Listed here are 7 crystals that contain gadolinium together with their effective hole mass and maximum atomic spin moment, which were obtained from PBEsol calculations in VASP 6.6.1.

| crystal | hole mass (mₑ) | max. spin moment of an atom (μB) |
|---|---|---|
| YbGdAl2O6 (P-3m1) | 1.18 | 6.77 |
| Gd2TeO2 (I4/mmm) | 0.41 | 6.77 |
| GdYO3 (P3m1) | 0.96 | 6.77 |
| NaGdTi2O6 (I-42m) | 1.00 | 6.78 |
| GdY3Sc4O12 (Pm) | 0.96 | 6.78 |
| GdGaO3 (R3c) | 1.97 | 6.79 |
| GdB3O6 (C2/c) | 2.02 | 6.80 |

Crystals with a larger maximum atomic spin moment tend to have a larger effective hole mass as well. Compared with YbGdAl2O6, GdY3Sc4O12 has a larger maximum atomic spin moment (6.78 μB vs. 6.77 μB) and still a smaller effective hole mass (0.96 mₑ vs. 1.18 mₑ), contrary to the trend.